Films with (001) faces: electron affinity and mean nearest-neighbour distance

This report covers 8 films with (001) faces. Their electron affinity and mean nearest-neighbour distance were obtained from r2SCAN calculations carried out with VASP 6.6.1.

| crystal | crystal structure | film | electron affinity (eV) | mean nearest-neighbour distance (Å) |
|---|---|---|---|---|
| PbO2(001) | rutile | 5.1 Å | 6.088 | 2.04 |
| GaInS3(001) | C2/m | 21.0 Å | 5.692 | 2.34 |
| PtSnSe(001) | P2_13 | 6.4 Å | 4.597 | 2.53 |
| AlGaS3(001) | C2/m | 6.8 Å | 4.452 | 2.23 |
| LuVO4(001) | I4_1/a | 5.5 Å | 4.427 | 1.80 |
| PbSe(001) | rock salt | 9.2 Å | 3.556 | 2.99 |
| YAsO4(001) | I4_1/a | 8.4 Å | 3.164 | 1.80 |
| Cs2Se(001) | Pnma | 10.7 Å | 0.781 | 3.51 |

For this set of crystals there is no obvious connection between the mean nearest-neighbour distance and the electron affinity.